## Calculated maximum shift of a host atom, gap between filled and empty levels and defect formation energy for point defects in crystals that contain antimony

The unnamed code was used to calculate the maximum shift of a host atom, gap between filled and empty levels and defect formation energy of 6 point defects in crystals that contain antimony with PBEsol, and the results were entered in the table.

```
crystal	crystal structure	defect	max. shift of a host atom (Å)	gap between filled and empty levels (eV)	defect formation energy (eV)
Al2SbAs	P3m1	As-on-Sb antisite (site 3 of 3), cell of 48 atoms	0.189	0.45	-0.677
Al2Ga2Sb3As	R3m	Sb vacancy (site 3 of 3), cell of 31 atoms	0.738	0.00	2.962
AlGaIn2SbAs3	Pm	Sb-on-Al antisite, cell of 32 atoms	0.345	0.00	1.911
Cd2Sn2Sb3P	C2	Sn vacancy, cell of 31 atoms	2.356	0.04	1.113
AlIn5Sb6	Pmm2	Al-on-In antisite (site 2 of 3), cell of 24 atoms	0.122	0.02	-0.036
Na2SrCdSb2	Pmc2_1	Cd vacancy, cell of 23 atoms	0.290	0.00	1.775
```

Crystals with a higher defect formation energy tended to have a smaller gap between filled and empty levels. The tendency did not hold for the Sn vacancy in Cd2Sn2Sb3P and the Al-on-In antisite in AlIn5Sb6. With a higher defect formation energy (1.113 eV against -0.036 eV), the Sn vacancy in Cd2Sn2Sb3P nevertheless had the larger gap between filled and empty levels of the two (0.04 eV against 0.02 eV).

The defects were taken as neutral, and their energies were given for atoms exchanged with the pure elements.